## Worked example with crystals of space group Cmmm that contain fluorine and their density, mean nearest-neighbour distance and lattice parameter c

Each row of the table below is one of 9 crystals of space group Cmmm that contain fluorine. The columns give the density, mean nearest-neighbour distance and lattice parameter c, which we calculated with PBE in the unnamed code.

```
crystal	density (g/cm³)	mean nearest-neighbour distance (Å)	c (Å)
Cu2AgF4	4.943	2.0409	3.7079
InCuF4	4.799	2.1444	3.3742
NiCuF4	4.703	2.0127	3.1123
CoNiF4	4.562	2.0281	3.1494
FeNiF4	4.388	2.0099	3.2073
Li2AgF4	3.706	1.9270	3.3060
Mo2P3F3	3.435	2.1475	4.0503
Na2AgF4	3.380	2.1605	3.6598
K2AgF4	3.149	2.3100	3.8221
```

The lattice parameter c was largest for Mo2P3F3 at 4.0503 Å and smallest for NiCuF4 at 3.1123 Å. The mean nearest-neighbour distance and the lattice parameter c tended to move together. Crystals whose mean nearest-neighbour distance was larger mostly had a lattice parameter c that was larger. Not all crystals followed this. Compared with Li2AgF4, NiCuF4 had a larger mean nearest-neighbour distance, 2.0127 Å against 1.9270 Å, and still a smaller lattice parameter c, 3.1123 Å against 3.3060 Å. InCuF4 and Mo2P3F3 had nearly the same mean nearest-neighbour distance (2.1444 Å and 2.1475 Å), but their lattice parameter c differed clearly: 3.3742 Å against 4.0503 Å.